### On the formation energy and minimum optical phonon frequency of crystals of space group P4/mmm

The following table gives calculated values of the formation energy and minimum optical phonon frequency for 6 crystals of space group P4/mmm. All calculations were carried out with r2SCAN+rVV10 in VASP 6.6.1.

| crystal | formation energy (eV/atom) | min. optical phonon at Γ (cm⁻¹) |
|---|---|---|
| ZrTiPb2O6 | -2.697 | -187.20 |
| Ba2TiPbO6 | -2.757 | -307.59 |
| TiNbC2 | -0.914 | 264.66 |
| HfTiPb2O6 | -2.762 | -167.17 |
| TiSnPb2O6 | -2.178 | -139.06 |
| ScInN2 | -1.105 | 169.83 |

Of all the crystals listed, TiNbC2 had the highest minimum optical phonon frequency and Ba2TiPbO6 the lowest. Where the formation energy was higher, the minimum optical phonon frequency was mostly higher too. An exception was found in ZrTiPb2O6 and HfTiPb2O6. Although the formation energy was higher for ZrTiPb2O6 (-2.697 eV/atom) than for HfTiPb2O6 (-2.762 eV/atom), the minimum optical phonon frequency of ZrTiPb2O6 was lower: -187.20 cm⁻¹ against -167.17 cm⁻¹. Negative values in the phonon table were read as imaginary frequencies. Where one appeared, the structure was taken to be unstable in the form considered.